Computed maximum zone-centre phonon frequency without LO shift, formation energy, elastic constant C33 and volume per atom for crystals of three elements

Calculated values of the maximum zone-centre phonon frequency without LO shift, formation energy, elastic constant C33 and volume per atom are reported here for 7 crystals of three elements. All calculations used SevenNet-l3i5 as implemented in SevenNet.

```
crystal           max. phonon at Γ, no LO shift (cm⁻¹)  formation energy (eV/atom)  C33 (GPa)  volume per atom (Å³)
CoNiPt (P3m1)                                    293.6                       0.046     312.50                13.041
V4SeS7 (R3m)                                     385.6                      -0.773      54.64                18.575
Cd2Sn2C3 (R3m)                                   544.0                       0.985     160.31                16.968
LiEuO2 (R-3m)                                    754.3                      -2.304     165.43                16.581
Ni2NCl (P4_2)                                    840.8                       0.155     123.80                14.138
MgBe3O4 (P3m1)                                  1032.3                      -2.573     405.06                 8.221
CaSiB12 (P4/mmm)                                1270.3                       0.021     350.95                10.136
```

Volume per atom and elastic constant C33 broadly run against each other in this set, with a larger volume per atom usually matched by a lower elastic constant C33. The tendency does not hold for Cd2Sn2C3 compared with Ni2NCl. Although the volume per atom of Cd2Sn2C3 is larger, 16.968 Å³ as opposed to 14.138 Å³, its elastic constant C33 of 160.31 GPa is higher than the 123.80 GPa of Ni2NCl. The highest elastic constant C33 in the table belongs to MgBe3O4 (405.06 GPa). The lowest belongs to V4SeS7 (54.64 GPa).